### Results for films with (100) faces: ionisation energy and band gap

Calculations with LDA in CP2K 2026.2 were carried out for 9 films with (100) faces, and the resulting ionisation energy and band gap are collected below. Relaxation of the structures had been carried out beforehand with PBE.

| crystal | crystal structure | film | ionisation energy (eV) | band gap (eV) |
|---|---|---|---|---|
| ZrTiO4(100) | I-4m2 | 3.9 Å | 7.602 | 3.4 |
| CaMnO3(100) | Pnma | 10.7 Å | 5.833 | 0.2 |
| Zn3Cd2TeSe4(100) | Imm2 | 6.3 Å | 5.579 | 1.4 |
| Al2AsP(100) | P-4m2 | 9.9 Å | 5.537 | 0.8 |
| Mg5ZnO6(100) | C2/m | 6.4 Å | 5.317 | 2.9 |
| ZnHg4Te5(100) | I-4m2 | 7.0 Å | 5.162 | 0.9 |
| Sn4PbSe5(100) | I4/mmm | 4.3 Å | 5.018 | 1.1 |
| Al2GaIn2Sb5(100) | Imm2 | 6.8 Å | 4.956 | 0.3 |
| Na4ZrCO6(100) | C2 | 9.3 Å | 4.543 | 2.8 |

- Values of the band gap range from 0.2 eV for CaMnO3(100) to 3.4 eV for ZrTiO4(100).
- Within this set, the ionisation energy cannot be inferred from the band gap, as no clear relation between them is seen.
- Among the 4 crystals that contain oxygen, the band gap averages 2.3 eV, against 0.9 eV among the others.